Calculations with PBEsol in Quantum ESPRESSO gave band gaps for 15 crystals of space group Cm that contain arsenic. The results are listed below. The mean atomic mass follows directly from the formula. It was not calculated.

| crystal | mean atomic mass (u) | band gap (eV) |
|---|---|---|
| Ga3InAsN3 | 55 | 0.00 |
| AlIn4Sb2As3 | 95 | 0.00 |
| Ga2In4Sb3As3 | 99 | 0.00 |
| Al2B2SbAs3 | 53 | 0.00 |
| In4SbAs2N | 93 | 0.00 |
| GaIn2As2N | 77 | 0.00 |
| AlGaIn2SbAs3 | 84 | 0.00 |
| AlGaIn2B2As6 | 66 | 0.15 |
| Al2In4Sb2AsP3 | 77 | 0.20 |
| Al4GaB3As8 | 51 | 0.45 |
| Ga6SbAsP4 | 62 | 0.74 |
| B4SbAs3 | 49 | 0.78 |
| Al4GaAs5 | 55 | 1.19 |
| Al7Ga2As6P3 | 48 | 1.28 |
| Al4GaAsP4 | 38 | 1.36 |

8 crystals contain indium. Their mean band gap is 0.04 eV. For the others it is 0.83 eV. Sorted by mean atomic mass, the crystals show a mostly falling band gap. A crystal with a higher mean atomic mass usually has a smaller band gap. Al2In4Sb2AsP3 and Al2B2SbAs3 break the trend. The mean atomic mass is higher for Al2In4Sb2AsP3 (77 u) than for Al2B2SbAs3 (53 u). The band gap is larger for Al2In4Sb2AsP3 (0.20 eV) than for Al2B2SbAs3 (0.00 eV).

PBEsol usually gives band gaps below the measured values.